Computed change in volume per atom, maximum gap near the Fermi level and distance to the site's neighbours of point defects in crystals that contain selenium

For 16 point defects in crystals that contain selenium, the change in volume per atom, maximum gap near the Fermi level and distance to the site's neighbours given here come from rev-vdW-DF2 calculations run in VASP.

| crystal | crystal structure | defect | change in volume (%) | max. gap near the Fermi level (eV) | mean distance to neighbours (Å) |
|---|---|---|---|---|---|
| AlInTeSe | P3m1 | 12.5% Sb | 1.011 | 0.46 | 2.662 |
| WMoSeS3 | P3m1 | Ta-doped, cell of 24 atoms | 0.351 | 0.58 | 2.451 |
| WMo3Se8 | P-6m2 | Nb-doped, cell of 36 atoms | 0.301 | 0.60 | 2.578 |
| MoSe2 | P6_3/mmc | W-doped, cell of 24 atoms | 0.099 | 0.82 | 2.542 |
| Mo4Se5S3 | P3m1 | W-doped, cell of 36 atoms | 0.065 | 0.31 | 2.479 |
| GeSnSe2 | Pmc2_1 | 12.5% Sb, −0.5% biaxial strain in the (001) plane | −0.220 | 0.44 | 2.737 |
| ScGe2SbSe5 | P3m1 | 12.5% Ga | −0.273 | 0.42 | 2.834 |
| W4TeSe4S3 | P3m1 | As-doped, cell of 36 atoms | −0.275 | 0.31 | 2.549 |
| GaSe | P6_3mc | 4.17% Si | −0.382 | 0.48 | 2.397 |
| GeSb2Te2Se2 | R3m | S-doped, cell of 28 atoms | −0.618 | 0.42 | 2.961 |
| MoTeSe | P-6m2 | 12.5% As | −1.292 | 0.34 | 2.559 |
| WMoSe4 | P-6m2 | P-doped, cell of 24 atoms | −1.326 | 0.49 | 2.417 |
| Sb2Se3 | Pnma | 12.5% Si | −1.579 | 0.24 | 2.624 |
| Sb2TeSe2 | R-3m | Ge-doped, cell of 35 atoms | −1.880 | 0.24 | 2.932 |
| GeBiSbSe4 | R3m | Mg-doped, cell of 28 atoms | −1.970 | 0.22 | 2.799 |
| Sn2Se3S | P2_1/m | 12.5% In | −2.062 | 0.28 | 2.740 |

The maximum gap near the Fermi level tends to follow the change in volume per atom: a larger change in volume per atom usually comes with a larger maximum gap near the Fermi level. The tendency does not hold for W-doped Mo4Se5S3 and P-doped WMoSe4. With a larger change in volume per atom (0.065 % against −1.326 %), W-doped Mo4Se5S3 still has a smaller maximum gap near the Fermi level (0.31 eV against 0.49 eV). For the 6 crystals that contain molybdenum, the mean maximum gap near the Fermi level comes to 0.52 eV, while the other crystals give 0.35 eV.